**A table of Poisson's ratio and elastic constant C33 for crystals of space group P3m1**

This table covers 16 crystals of space group P3m1. For each, it gives the Poisson's ratio and elastic constant C33, calculated with PBEsol in the unnamed plane-wave code.

```
crystal       Poisson's ratio  C33 (GPa)
Si3Ge                   0.226        201
RbGaSbH                 0.237         30
Si5Sn                   0.256        166
GaAlN2                  0.258        375
ZrNb2VN4                0.260        644
TiNb2CN2                0.275        456
Al2PN                   0.293        255
GaIn3As4                0.293        118
Ti2AlCu                 0.305        256
Ag2RhIr                 0.335        296
TaMoN                   0.338        448
ZrCuN2                  0.341        343
NiAuSnSb                0.343        184
Zn2Hg2TeSe2S            0.350        102
TiTaMo                  0.354        263
MgCd5Se3S3              0.365         88
```

For Poisson's ratio, MgCd5Se3S3 stands at the top with 0.365. Si3Ge stands at the bottom with 0.226. No clear trend connects the Poisson's ratio with the elastic constant C33 in this set. On average, the Poisson's ratio is 0.263 for the 3 crystals that contain gallium. For the rest, it is 0.311.